**Distance to the site's neighbours and change in volume per atom for a set of point defects in crystals that contain tantalum**

The following 15 point defects in crystals that contain tantalum are listed with their distance to the site's neighbours and change in volume per atom, as calculated with r2SCAN in the unnamed program.

```
crystal     crystal structure                      defect  mean distance to neighbours (Å)  change in volume (%)
Li7TaO6                    R3  Se-doped, cell of 56 atoms                           2.3832                   4.4
Ta2Si                  I4/mcm                    12.5% Sn                           2.7226                   2.6
TaAl3                  I4/mmm                      20% Zr                           2.8548                   2.1
Hf2Ta2NbC5                R3m  Zr-doped, cell of 30 atoms                           2.2995                   1.1
Ta3WMo2                  Amm2                      25% Ag                           2.9757                   0.8
TiTaSi2                 P-6m2  Hf-doped, cell of 36 atoms                           2.8432                   0.7
TaNbN2                 Cmc2_1  Hf-doped, cell of 32 atoms                           2.2642                   0.6
TaWN2                    Pmm2   O-doped, cell of 24 atoms                           2.2575                   0.3
ZrHf2Ta3N6               P3m1   O-doped, cell of 48 atoms                           2.2804                   0.2
ZrTa4C5                  R-3m   N-doped, cell of 40 atoms                           2.2948                  -0.3
Y3TaO7                   Cmcm  Mo-doped, cell of 44 atoms                           1.9653                  -0.3
TaNb2N3                    Cm  Mo-doped, cell of 36 atoms                           2.2228                  -0.4
MgTaNbO6              P-42_1m  Mo-doped, cell of 36 atoms                           1.9755                  -0.5
TaRuSb           half-Heusler  Mn-doped, cell of 24 atoms                           2.6130                  -0.8
Ta2O5                    Pmmn                    6.25% Al                           1.9128                  -1.0
```

Among these crystals, the change in volume per atom is largest for Se-doped Li7TaO6 and smallest for Ta2O5 with 6.25% Al, at 4.4 % and -1.0 % respectively. On the whole, the distance to the site's neighbours and the change in volume per atom rise together: where the distance to the site's neighbours is larger, the change in volume per atom is mostly larger too.

One counterexample is Mn-doped TaRuSb, whose distance to the site's neighbours of 2.6130 Å is larger than that of O-doped TaWN2 (2.2575 Å), although its change in volume per atom, -0.8 %, is smaller than the 0.3 % of O-doped TaWN2. Ta3WMo2 with 25% Ag and Se-doped Li7TaO6 also go against the trend. Ta3WMo2 with 25% Ag has the larger distance to the site's neighbours of the two, 2.9757 Å against 2.3832 Å, and still its change in volume per atom is smaller, with 0.8 % for Ta3WMo2 with 25% Ag and 4.4 % for Se-doped Li7TaO6.